## Distance to the site's neighbours and maximum gap near the Fermi level of point defects in crystals that contain germanium

This table brings together 11 point defects in crystals that contain germanium and their distance to the site's neighbours and maximum gap near the Fermi level. The numbers come from r2SCAN calculations run in the unnamed code.

<table>
<tr><th>crystal</th><th>crystal structure</th><th>defect</th><th>mean distance to neighbours (Å)</th><th>max. gap near the Fermi level (eV)</th></tr>
<tr><td>SiGeO4</td><td>C2</td><td>12.5% Al</td><td>1.7316</td><td>4.4</td></tr>
<tr><td>BaGeB2O6</td><td>R-3</td><td>25% Al</td><td>1.7686</td><td>4.0</td></tr>
<tr><td>GeN2</td><td>Pa-3</td><td>6.25% F</td><td>2.0237</td><td>2.6</td></tr>
<tr><td>GeS</td><td>–</td><td>12.5% Sb, sheet</td><td>2.7594</td><td>1.2</td></tr>
<tr><td>InGeTe3</td><td>–</td><td>16.7% P, sheet</td><td>2.2792</td><td>1.2</td></tr>
<tr><td>ZnCu2GeS4</td><td>Pmn2_1</td><td>Si-doped, cell of 32 atoms</td><td>2.1544</td><td>1.1</td></tr>
<tr><td>SiGe5AsP5</td><td>–</td><td>20% S, sheet</td><td>2.5281</td><td>0.5</td></tr>
<tr><td>Mg2Ge</td><td>antifluorite</td><td>Li-doped, cell of 48 atoms</td><td>2.7782</td><td>0.5</td></tr>
<tr><td>Si4Ge5Sn</td><td>I-4m2</td><td>Al-doped, cell of 30 atoms</td><td>2.4637</td><td>0.4</td></tr>
<tr><td>Si2Ge3Sn</td><td>Cm</td><td>P-doped, cell of 36 atoms</td><td>2.3843</td><td>0.3</td></tr>
<tr><td>Si5Ge4Sn</td><td>Imm2</td><td>S-doped, cell of 50 atoms</td><td>2.5287</td><td>0.3</td></tr>
</table>

The mean maximum gap near the Fermi level is 0.3 eV among the 3 crystals that contain tin, compared with 1.9 eV among the rest. As a rule of thumb, the maximum gap near the Fermi level tends to be smaller where the distance to the site's neighbours is larger. There are exceptions. Not every crystal fits, though. GeS with 12.5% Sb has a larger distance to the site's neighbours than P-doped Si2Ge3Sn (2.7594 Å against 2.3843 Å), yet a larger maximum gap near the Fermi level (1.2 eV against 0.3 eV).